Crystals of space group I-42m and their band gaps

The numbers below are calculated, not measured. They give band gaps for 11 crystals of space group I-42m, from mBJ runs in VASP. All crystal structures come from an earlier relaxation with r2SCAN. The mean atomic mass isn't a calculated result. It follows from the formula.

```
crystal     band gap (eV)  mean atomic mass (u)
Cu2HgSiTe4            0.5                 108.3
TiAl2PbO6             1.1                  40.5
Zn2AlAgSe4            2.4                  72.7
NaLaTi2O6             3.0                  35.4
GaIn3Se4              0.4                  91.3
HfZnAu2S4             1.7                  95.8
HfZnCu2S4             1.7                  62.4
LiLaTi2O6             3.0                  33.8
ZnCu2GeSe4            0.5                  72.6
AlAgHg2Se4            0.9                 106.5
Mg2GaAgSe4            2.6                  67.8
```

The mean band gap is 2.4 eV for the 3 crystals that contain oxygen. For all others it is 1.3 eV. Crystals with a larger band gap mostly have a lower mean atomic mass. It's a tendency, not a rule. TiAl2PbO6 and Zn2AlAgSe4 are a counterexample. With 2.4 eV against 1.1 eV, Zn2AlAgSe4 has the larger band gap. But its mean atomic mass is higher: 72.7 u, against 40.5 u for TiAl2PbO6. HfZnAu2S4 and ZnCu2GeSe4 are another exception. HfZnAu2S4 has the larger band gap, 1.7 eV against 0.5 eV. Still, its mean atomic mass is higher, 95.8 u against 72.6 u.